Calculations with PET-MAD-S 1.6 in UPET gave the transverse speed of sound, longitudinal speed of sound and minimum optical phonon frequency of 15 crystals of space group Imm2 that contain antimony, which are collected in the table below.

| crystal | transverse speed of sound (km/s) | longitudinal speed of sound (km/s) | min. optical phonon at Γ (cm⁻¹) |
|---|---|---|---|
| GaIn2BiSb2 | 1.903 | 3.383 | 40.32 |
| In3Sb2As | 1.952 | 3.658 | 45.57 |
| In5Sb3P2 | 2.099 | 3.893 | 40.16 |
| Ga2InSb3 | 2.145 | 3.778 | 50.35 |
| In5SbAs2P2 | 2.197 | 4.131 | 39.67 |
| GaInBSb3 | 2.296 | 4.119 | 46.52 |
| AlGa4Sb5 | 2.301 | 4.056 | 46.75 |
| Al2Ga3Sb2As3 | 2.722 | 4.698 | 55.15 |
| InB2Sb3 | 2.731 | 4.687 | 64.57 |
| Ga3SbAsP | 2.801 | 4.761 | 68.02 |
| Al2GaSb2P | 2.802 | 4.901 | 67.24 |
| Ga5SbAs2P2 | 2.903 | 4.939 | 57.37 |
| Al5Sb2As3 | 2.962 | 5.180 | 59.52 |
| Al5SbP4 | 3.825 | 6.672 | 73.73 |
| B5SbP4 | 5.970 | 9.398 | 146.26 |

The minimum optical phonon frequency ranged from 39.67 cm⁻¹ for In5SbAs2P2 to 146.26 cm⁻¹ for B5SbP4. The minimum optical phonon frequency and the transverse speed of sound generally rose together: a higher minimum optical phonon frequency mostly went with a higher transverse speed of sound. This tendency did not hold for In3Sb2As and In5SbAs2P2. Although In3Sb2As had the higher minimum optical phonon frequency (45.57 cm⁻¹ against 39.67 cm⁻¹), its transverse speed of sound of 1.952 km/s was lower than the 2.197 km/s of In5SbAs2P2. A mean minimum optical phonon frequency of 85.78 cm⁻¹ was found for the 3 crystals that contain boron, against 53.65 cm⁻¹ for the rest.